Listed below are the calculated volume per atom and band gap of 16 crystals of two elements. All values come from RPBE calculations carried out in the unnamed plane-wave code.

| crystal | structure | volume per atom (Å³) | band gap (eV) |
|---|---|---|---|
| Be2C | antifluorite | 6.9 | 1.2 |
| LiH | rock salt | 8.4 | 3.4 |
| CdTe | zinc blende | 38.0 | 0.6 |
| InP | rock salt | 21.8 | 0.0 |
| CdS | zinc blende | 27.1 | 1.1 |
| Li2S | antifluorite | 16.1 | 3.6 |
| HgS | zinc blende | 28.1 | 0.0 |
| AlP | zinc blende | 21.3 | 1.8 |
| HfN | rock salt | 12.0 | 0.0 |
| Cu3N | ReO3 type | 14.5 | 0.3 |
| MnAs | NiAs type | 17.0 | 0.0 |
| TiAl3 | I4/mmm | 16.3 | 0.0 |
| YbH3 | Fm-3m | 8.5 | 0.0 |
| AlFe | CsCl type | 12.1 | 0.0 |
| CdS | wurtzite | 27.1 | 1.2 |
| CdSe | zinc blende | 31.0 | 0.6 |

The volume per atom ranges from 6.9 Å³ for Be2C to 38.0 Å³ for CdTe. Within this table, the band gap and the volume per atom appear to be unrelated. Among the crystals listed, 4 contain cadmium. Their mean volume per atom is 30.8 Å³, compared with 15.2 Å³ for the rest. For CdS (zinc blende) 27.1 Å³, CdSe 31.0 Å³, CdTe 38.0 Å³, where one element is replaced by the next one down its group, the volume per atom increases at each step.